## Survey of films that contain ruthenium with respect to density of states near the Fermi level and work function

The table below lists the density of states near the Fermi level and work function of 13 films that contain ruthenium, calculated with PBE in CP2K.

```
crystal          crystal structure                     film  DOS within 0.2 eV of the Fermi level (states/eV per atom)  work function (eV)
NiRuSi4(100)                  C2/m                   12.5 Å                                                      0.362                5.05
Al6Cu2Ru(10-10)              P-3m1                   10.6 Å                                                      0.477                4.46
Al4CuRu(100)                  I422                    9.0 Å                                                      0.568                4.35
BaCuRuAs2(100)               I-4m2                    8.3 Å                                                      0.605                3.55
Zr3RuW2Si3(010)               Amm2                   18.3 Å                                                      0.674                3.93
Ru4Si2GePb(100)                  –  10 Å, Pb at the surface                                                      0.837                4.09
TaAlNiRu(110)                 P4mm                   10.7 Å                                                      0.865                4.61
RuMo(11-20)                WC type                    9.7 Å                                                      1.056                4.33
CuRu(001)                        –   7 Å, Ru at the surface                                                      1.116                5.37
RhRu(001)                     C2/m                   18.5 Å                                                      1.300                4.39
Cu2Ru3(001)                      –  10 Å, Cu at the surface                                                      1.354                4.44
AgIrRu2(110)                  Pmmm                    6.7 Å                                                      1.424                5.05
NiRu5(100)                  Pmn2_1                    4.1 Å                                                      1.580                4.36
```

At the two ends of the range in density of states near the Fermi level are NiRuSi4(100), with 0.362 states/eV per atom, and NiRu5(100), with 1.580 states/eV per atom. The density of states near the Fermi level and the work function do not appear to be related in any systematic way here.